Density, mean nearest-neighbour distance and formation energy for a set of crystals of space group P-4m2

I calculated the density, mean nearest-neighbour distance and formation energy of 11 crystals of space group P-4m2 with PET-MAD-S 1.6, using UPET, and collected the results in the table below. Note on the mean atomic mass: it is derived from the formula, not from the calculations.

```
crystal,density (g/cm³),mean nearest-neighbour distance (Å),formation energy (eV/atom),mean atomic mass (u)
LuSbN2F2,7.9,2.096,-1.734,60.46
Zr2CuAuSi4,7.1,2.616,-0.503,69.41
Ba3Zr3In2N2,6.3,2.604,-0.497,94.33
ZnPbTe2,5.9,2.800,-0.366,131.94
Sr3Zr3In2N2,5.8,2.546,-0.672,79.42
KCuPbN2,5.8,2.373,0.662,67.57
In3AgAs2Te2,5.7,2.701,-0.374,107.17
Cs3RbAg2Bi2F12,5.5,2.471,-2.493,67.29
Ca3Zr3In2N2,5.3,2.489,-0.878,65.16
Zn2HgSn3P6,5.1,2.460,-0.185,72.78
Ga4As3P,5.0,2.425,-0.457,66.83
```

In this table ZnPbTe2 reaches the largest mean nearest-neighbour distance, 2.800 Å, while LuSbN2F2 has the smallest mean nearest-neighbour distance, 2.096 Å. Most crystals with a larger mean nearest-neighbour distance also come out with a higher mean atomic mass. Against this tendency, the mean atomic mass of Ca3Zr3In2N2 (65.16 u) is lower than that of KCuPbN2 (67.57 u), although Ca3Zr3In2N2 has a larger mean nearest-neighbour distance (2.489 Å against 2.373 Å).